This section reports the density and mean nearest-neighbour distance of 11 crystals of space group P4/mmm. The values were calculated with Quantum ESPRESSO, using PBEsol. Unlike the other columns, the mean atomic mass is obtained directly from the composition.

| crystal | density (g/cm³) | mean atomic mass (u) | mean nearest-neighbour distance (Å) |
|---|---|---|---|
| YHF2 | 2.683 | 32 | 2.1422 |
| KNaBr2 | 2.977 | 55 | 3.1382 |
| BaSiB12 | 3.350 | 21 | 1.8892 |
| Sc2CN | 4.096 | 29 | 2.2717 |
| Na2Li4HgPb | 4.877 | 60 | 2.9779 |
| Al3Cu2Ag | 6.221 | 53 | 2.6143 |
| VZn2Al | 6.414 | 52 | 2.6551 |
| Al2Co3Mo | 7.793 | 54 | 2.4534 |
| CoRuSi2 | 7.872 | 54 | 2.4325 |
| TiTaRu2 | 12.127 | 108 | 2.6580 |
| TiPt | 13.164 | 121 | 2.7328 |

- The smallest mean nearest-neighbour distance was calculated for BaSiB12, 1.8892 Å, whereas KNaBr2 reaches the largest mean nearest-neighbour distance in the set, 3.1382 Å.
- When the crystals are compared in pairs, the one with the higher mean atomic mass usually also has the larger mean nearest-neighbour distance.
- Compare CoRuSi2 and VZn2Al: the mean atomic mass is higher for CoRuSi2 (54 u against 52 u), whereas the mean nearest-neighbour distance of CoRuSi2 is smaller (2.4325 Å against 2.6551 Å). This does not follow the tendency.
- Similarly, the results for TiTaRu2 and KNaBr2 do not fit the tendency. With 108 u and 55 u, respectively, the mean atomic mass is higher for TiTaRu2, but the mean nearest-neighbour distance of TiTaRu2, 2.6580 Å, is smaller than that of KNaBr2, 3.1382 Å.
- A comparison of KNaBr2 and Al2Co3Mo shows that a similar mean atomic mass (55 u, 54 u) does not imply a similar mean nearest-neighbour distance (3.1382 Å, 2.4534 Å).